**Band gaps of crystals that contain arsenic**

Band gaps, calculated with rSCAN in GPAW, for 9 crystals that contain arsenic. Values are below. Crystal structures: relaxed with PBE first. The values here were calculated on those. Mean atomic mass here is a formula value, not an output of the runs. Not all of these crystals may be possible to make. Calculations of this kind cannot tell. Some are only known on paper.

\begin{tabular}{lrrr}
\hline
crystal & structure & mean atomic mass (u) & band gap (eV) \\
\hline
Al2Ga2Sb3As & Fmm2 & 79 & 0.6 \\
Ga2AsP & P-4m2 & 61 & 1.3 \\
Li4Zn3CdAs4 & P-43m & 53 & 0.8 \\
Al3Ga2As3P2 & Cm & 51 & 1.7 \\
Ga3SbAsP & P3m1 & 73 & 0.0 \\
AlGa2As3 & I-4m2 & 65 & 1.1 \\
Ga3As2P & P3m1 & 65 & 1.0 \\
GaInAsN & Pmm2 & 68 & 0.0 \\
Al3As2P & P3m1 & 44 & 1.7 \\
\hline
\end{tabular}

Most crystals here follow one pattern. The larger the band gap, the lower the mean atomic mass. A few break it. AlGa2As3 is an exception with respect to Li4Zn3CdAs4. Its band gap is larger (1.1 eV against 0.8 eV), but its mean atomic mass is higher (65 u against 53 u). Mean band gap for the 4 crystals that contain aluminium: 1.3 eV. For the rest: 0.6 eV.